## Table of surface energy and minimum direct gap for films that contain zinc

The table below lists the surface energy and minimum direct gap of 8 films that contain zinc, all calculated with r2SCAN+D3(BJ)-ATM in the unnamed plane-wave code.

| crystal | crystal structure | film | surface energy (J/m²) | minimum direct gap (eV) |
|---|---|---|---|---|
| MgZnO2(11-20) | R-3m | 4.5 Å | 2.4 | 0.583 |
| ZnHg2TeS2(100) | Imm2 | 8.6 Å | 0.3 | 1.482 |
| Mg3Zn2O5(110) | I4/mmm | 6.4 Å | 1.2 | 3.311 |
| MgZn2O3(11-20) | P3m1 | 8.2 Å | 1.4 | 2.181 |
| BaZnF4(010) | Cmc2_1 | 21.8 Å | 0.4 | 5.415 |
| ZnAlPS(11-20) | R3m | 17.2 Å | 0.9 | 2.507 |
| Mg4Zn3O7(001) | C2/m | 13.4 Å | 1.7 | 2.911 |
| TiZnO3(10-11) | R-3 | 16.7 Å | 1.5 | 3.298 |

MgZnO2(11-20) has the highest surface energy in the table, at 2.4 J/m², and ZnHg2TeS2(100) has the lowest surface energy, at 0.3 J/m². The minimum direct gap does not follow the surface energy in any clear way across these crystals.